## Volume per atom and shear modulus of crystals that contain arsenic

For 14 crystals that contain arsenic, we calculated the volume per atom and shear modulus with MACE-MPA-0, using MACE. The results are collected in the table below.

| crystal | structure | volume per atom (Å³) | shear modulus (GPa) |
|---|---|---|---|
| GaIn3SbAs3 | Amm2 | 29.935 | 20.1 |
| Al2GaIn9As12 | Cm | 28.111 | 22.3 |
| Ga3Sb2As | I-4m2 | 27.747 | 26.9 |
| GaIn2AsP2 | I-4m2 | 25.575 | 28.2 |
| Ga3SbAsP | Imm2 | 24.559 | 32.1 |
| ScSn3As4 | Pm-3m | 23.354 | 34.7 |
| Al3Ga3AsP5 | P3m1 | 21.335 | 42.2 |
| ZrZn4As2P2 | P4/mmm | 20.245 | 27.8 |
| Ta2As3P | C2/m | 17.725 | 77.4 |
| Zr2Fe2AsI | R3m | 17.219 | 59.6 |
| Ga3InAsN3 | Amm2 | 15.278 | 37.0 |
| NiAsP | Pca2_1 | 14.869 | 55.0 |
| Mn3Co3As2P | P-6 | 12.575 | 64.5 |
| Ga3B3AsN5 | Cm | 11.642 | 45.1 |

As a rule, though not without exceptions, the crystals with the higher shear moduli show the smaller volumes per atom. An example that departs from the trend is Ta2As3P. Its shear modulus of 77.4 GPa lies above the 45.1 GPa of Ga3B3AsN5, yet its volume per atom is larger: 17.725 Å³ against 11.642 Å³. Ga3SbAsP and ZrZn4As2P2 also depart from the trend. Although Ga3SbAsP has the higher shear modulus of the two, 32.1 GPa compared with 27.8 GPa, its volume per atom is larger, 24.559 Å³ against 20.245 Å³. Averaged over the 3 crystals that contain antimony, the volume per atom is 27.414 Å³. For the remaining crystals, the average is 18.903 Å³.